# Calculated volume per atom and net spin moment per atom of crystals that contain vanadium

PBE+U calculations in VASP gave the volume per atom and net spin moment per atom listed here for 9 crystals that contain vanadium. No calculation is needed for the mean atomic mass: the formula gives it.

```
crystal              volume per atom (Å³)  mean atomic mass (u)  net moment per atom (μB)
V2CdAg2O7 (P-42_1m)                  17.0                  45.2                     0.000
V5Tl3O14 (P31m)                      16.9                  49.6                     0.000
Sr2VSi2O8 (P4bm)                     14.1                  31.6                     0.077
V3SiO8 (I222)                         9.4                  25.7                     0.250
SrV2Cr2O8 (P1)                       13.0                  32.4                     0.615
VRhO3 (R3c)                          10.8                  40.4                     0.400
Na3Li2VO4 (Pmn2_1)                   12.4                  19.8                     0.200
Rb2VO3 (Cmce)                        20.6                  45.0                     0.000
VAgO2F2 (P2_1/m)                     14.0                  38.1                     0.000
```

Broadly, net spin moment per atom and volume per atom run opposite, so a larger net spin moment per atom usually means a smaller volume per atom. Compare SrV2Cr2O8 and V3SiO8: the net spin moment per atom is 0.615 μB against 0.250 μB, so larger for SrV2Cr2O8, but the volume per atom of SrV2Cr2O8, 13.0 Å³, is larger than the 9.4 Å³ of V3SiO8.